For this exercise we took 9 point defects in crystals that contain tungsten and calculated their substitution energy and density of states near the Fermi level with r2SCAN+rVV10, using VASP. The results are in the table.

<table>
<tr><th>crystal</th><th>crystal structure</th><th>defect</th><th>substitution energy (eV)</th><th>DOS within 0.4 eV of the Fermi level (states/eV per atom)</th></tr>
<tr><td>Zr2TiWTe8</td><td>P-1</td><td>Ta-doped, cell of 36 atoms</td><td>1.7</td><td>0.471</td></tr>
<tr><td>NbWTe3S</td><td>P3m1</td><td>As-doped, cell of 24 atoms</td><td>0.6</td><td>0.460</td></tr>
<tr><td>TaW3Te4Se4</td><td>P3m1</td><td>Sb-doped, cell of 36 atoms</td><td>1.3</td><td>0.376</td></tr>
<tr><td>W2N3</td><td>P6_3/mmc</td><td>O-doped, cell of 40 atoms</td><td>−3.1</td><td>0.328</td></tr>
<tr><td>Nb2WMoSe8</td><td>Pmm2</td><td>Br-doped, cell of 24 atoms</td><td>−0.8</td><td>0.281</td></tr>
<tr><td>NbW3Se8</td><td>P-6m2</td><td>I-doped, cell of 36 atoms</td><td>1.7</td><td>0.275</td></tr>
<tr><td>TaWSe4</td><td>P-6m2</td><td>Sb-doped, cell of 24 atoms</td><td>3.6</td><td>0.440</td></tr>
<tr><td>TaWMo2S8</td><td>Pmm2</td><td>I-doped, cell of 24 atoms</td><td>1.6</td><td>0.242</td></tr>
<tr><td>TaWMo2Se8</td><td>P-6m2</td><td>Hf-doped, cell of 36 atoms</td><td>−0.9</td><td>0.329</td></tr>
</table>

The highest density of states near the Fermi level in the table belonged to Ta-doped Zr2TiWTe8, with 0.471 states/eV per atom, and the lowest to I-doped TaWMo2S8, with 0.242 states/eV per atom. Sorting the crystals by substitution energy did not put the density of states near the Fermi level in any clear order. Averaged over the 3 crystals that contain tellurium, the density of states near the Fermi level was 0.436 states/eV per atom. Averaged over the others, it was 0.316 states/eV per atom. The defects we considered were neutral. Their energies referred to atoms exchanged with the pure elements.